### Computed densities across crystals of space group P6_3/mmc that contain phosphorus

Calculations with r2SCAN in the unnamed code gave the densities of 16 crystals of space group P6_3/mmc that contain phosphorus, which are listed here. No calculation is involved in the mean atomic mass, which is determined by the formula.

| crystal | density (g/cm³) | mean atomic mass (u) |
|---|---|---|
| HfP | 9.7 | 104.7 |
| TaP | 11.1 | 106.0 |
| NiMoP2 | 6.7 | 54.1 |
| Li2AuP | 6.6 | 60.5 |
| ZrP | 5.4 | 61.1 |
| VP | 5.0 | 41.0 |
| BaAgP | 5.8 | 92.1 |
| Li3P | 1.5 | 12.9 |
| SrCuP | 4.9 | 60.7 |
| SrPdP | 5.7 | 75.0 |
| MoP | 7.3 | 63.5 |
| Sc2BiP | 6.1 | 82.5 |
| Ba3BPO3 | 4.6 | 62.7 |
| Nb2PC | 7.0 | 57.2 |
| TiP | 4.2 | 39.4 |
| ScP | 3.3 | 38.0 |

The highest density in the table belongs to TaP, at 11.1 g/cm³. The lowest density belongs to Li3P, at 1.5 g/cm³. In most cases, a higher density goes with a higher mean atomic mass. The tendency does not hold for NiMoP2 and Ba3BPO3. The density of NiMoP2 is higher, 6.7 g/cm³ against 4.6 g/cm³, but its mean atomic mass, 54.1 u, is lower than that of Ba3BPO3, 62.7 u. The lower density of Ba3BPO3 compared with NiMoP2, despite its heavier atoms, follows from the larger volume per atom: 22.4 Å³ for Ba3BPO3 and 13.4 Å³ for NiMoP2. Likewise, Nb2PC has a higher density than SrPdP (7.0 g/cm³ and 5.7 g/cm³, respectively), while the mean atomic mass of Nb2PC (57.2 u) is lower than that of SrPdP (75.0 u). Although the atoms of SrPdP are heavier on average than those of Nb2PC, SrPdP has the lower density. Its atoms take up more room, 22.0 Å³ against 13.7 Å³, and this accounts for the difference. Moving down the group in the series TiP 4.2 g/cm³, ZrP 5.4 g/cm³, HfP 9.7 g/cm³, the density grows at each step.